## Work function and surface energy across films that contain tungsten

This table gives work function and surface energy for 9 films that contain tungsten. Calculations done in GPAW 26.7.0 at the PBEsol level.

```
crystal,crystal structure,film,work function (eV),surface energy (J/m²)
WMo4C5(010),Amm2,21.7 Å,4.3,3.77
TaW3(110),Fm-3m,6.7 Å,4.9,3.55
WMo5(100),P2/m,10.9 Å,4.1,3.35
WMo3(010),Cmmm,4.4 Å,4.5,3.09
VWN2(100),Imm2,8.4 Å,4.5,2.94
IrW(001),Pmma,14.4 Å,5.2,2.86
Ta2WSi6(001),C222,13.1 Å,4.1,2.47
WSiGe(0001),P3_212,8.9 Å,4.4,1.80
ZrWTe8(100),P422,6.5 Å,4.7,0.23
```

Checked work function against surface energy. No clear relation in this set.